For this exercise, the bulk modulus, Young's modulus, Poisson's ratio and formation energy of 13 crystals of space group C2/m were calculated with SevenNet-0, using SevenNet 0.13.0, and collected in the table below.

```
crystal     bulk modulus (GPa)  Young's modulus (GPa)  Poisson's ratio  formation energy (eV/atom)
Al3CoIr2                   198                  85.77           0.4279                      -0.849
TaCd2N3                    112                  67.29           0.4003                      -0.167
Ni2Pt3Ru                   253                 158.00           0.3958                       0.010
Ni2PtRh2Ru                 257                 177.73           0.3849                       0.041
FeCo4                      187                 163.85           0.3536                      -0.016
Sr2ZrRuO6                  154                 137.37           0.3514                      -2.534
Hf2VWC4                    284                 263.41           0.3456                      -0.628
HfZn3AlGa2                  77                  79.26           0.3295                      -0.157
ScGaO3                     138                 155.93           0.3116                      -2.747
Na6I5Cl                     15                  18.85           0.2937                      -1.459
GeO2                       164                 204.21           0.2925                      -1.627
YInN2                      150                 186.39           0.2922                      -0.765
Sc3In2N5                   182                 236.96           0.2836                      -1.081
```

In this set, the Young's modulus ranged from 18.85 GPa for Na6I5Cl to 263.41 GPa for Hf2VWC4. The table showed a tendency for the bulk modulus to be higher in crystals whose Young's modulus was higher. One exception was YInN2. Its Young's modulus of 186.39 GPa was higher than the 85.77 GPa of Al3CoIr2, but its bulk modulus of 150 GPa was lower than the 198 GPa of Al3CoIr2. Nearly equal Young's moduli did not mean similar bulk moduli: Ni2Pt3Ru and ScGaO3, at 158.00 GPa and 155.93 GPa, had bulk moduli of 253 GPa and 138 GPa.